### Crystals of three elements, computed densities of states near the Fermi level

For 9 crystals of three elements, densities of states near the Fermi level were calculated with rSCAN, using GPAW. The results are tabulated below. These calculations start from structures relaxed with PBE. Unlike the other columns, mean atomic mass is fixed by the formula.

| crystal | structure | DOS within 0.2 eV of the Fermi level (states/eV per atom) | mean atomic mass (u) |
|---|---|---|---|
| BaCaGa4 | Pmmm | 0.43 | 76.05 |
| LiFeP | P4/nmm | 0.48 | 31.25 |
| BaZn2Ga2 | P4/nmm | 0.44 | 81.51 |
| RbNbF3 | cubic perovskite | 1.24 | 47.07 |
| TiGeSe4 | Cmmm | 0.35 | 72.73 |
| NaInO | P4/mmm | 0.20 | 51.27 |
| In6GeS | P-6m2 | 0.42 | 99.20 |
| Ga2SbP | R-3m | 0.42 | 73.05 |
| In2SbP | R-3m | 0.45 | 95.59 |

The table gives no clear connection between density of states near the Fermi level and mean atomic mass.